Crystals of space group I-42d and their formation energy, effective electron mass, volume per atom and Poisson's ratio

Below are 9 crystals of space group I-42d. Their formation energy, effective electron mass, volume per atom and Poisson's ratio were calculated with r2SCAN. The program was the unnamed code.

```
crystal  formation energy (eV/atom)  electron mass (mₑ)  volume per atom (Å³)  Poisson's ratio
Zr2HfN4                      -1.614                0.59                 15.68            0.406
AgInTe2                      -0.375                0.06                 34.09            0.347
LiInTe2                      -0.784                0.25                 33.39            0.304
Si2PbN4                      -0.396                0.30                 11.73            0.298
MgSiAs2                      -0.427                0.35                 23.39            0.289
Ge2SnN4                       0.020                0.17                 12.41            0.288
CdSiAs2                      -0.209                0.08                 23.95            0.283
ZnSnP2                       -0.274                0.10                 22.60            0.252
ZnGeAs2                      -0.232                0.04                 22.55            0.240
```

Crystals with a higher Poisson's ratio mostly have a lower formation energy. Compare AgInTe2 with MgSiAs2. AgInTe2 has a Poisson's ratio of 0.347, MgSiAs2 one of 0.289. Still, AgInTe2 has a higher formation energy, with -0.375 eV/atom against -0.427 eV/atom. Averaged over the 3 crystals that contain arsenic, the Poisson's ratio is 0.271. Averaged over the others, it is 0.316.